Net spin moment per atom, formation energy and mean nearest-neighbour distance: results for crystals that contain vanadium

For 16 crystals that contain vanadium, we calculated net spin moment per atom, formation energy and mean nearest-neighbour distance with PBEsol in VASP 6.6.1. The results are in the table.

```
crystal   structure  net moment per atom (μB)  formation energy (eV/atom)  mean nearest-neighbour distance (Å)
V2Zn3Al3       C222                     0.043                     -0.0820                                 2.59
LiVNCl        P-6m2                     0.090                     -0.7743                                 2.18
Nb3V2N5      I4/mmm                     0.146                     -1.1746                                 2.10
VNi2Sn      Heusler                     0.151                     -0.1608                                 2.58
Zr7V          P-6m2                     0.173                      0.1092                                 3.01
Zr3VN4        Pm-3m                     0.218                     -1.6932                                 2.24
VSO          Pmn2_1                     0.223                     -1.5432                                 1.97
V2CrRh5        Amm2                     0.235                     -0.3101                                 2.61
VInSe4       P2_1/c                     0.243                     -0.4393                                 2.51
Na2HfVO4     P4/mmm                     0.245                     -2.1724                                 2.11
VSi3          Pm-3n                     0.304                     -0.0589                                 2.43
NbV3O8         P2/m                     0.327                     -2.5368                                 1.91
VO2        P4_2/mnm                     0.330                     -2.4697                                 1.91
V4FeS8        F-43m                     0.351                     -0.8766                                 2.24
NaVSe2         R-3m                     0.500                     -0.8403                                 2.65
VCrF6           R-3                     0.625                     -2.7277                                 1.92
```

- Zr7V has the highest formation energy, at 0.1092 eV/atom. VCrF6 has the lowest formation energy, at -2.7277 eV/atom.
- A higher formation energy tends to go with a larger mean nearest-neighbour distance.
- Not all crystals follow this. VSi3 has a higher formation energy than NaVSe2, -0.0589 eV/atom against -0.8403 eV/atom. Its mean nearest-neighbour distance, 2.43 Å, is still smaller than the 2.65 Å of NaVSe2.
- The 4 crystals that contain oxygen have a mean formation energy of -2.1805 eV/atom. For the others, the mean is -0.7524 eV/atom.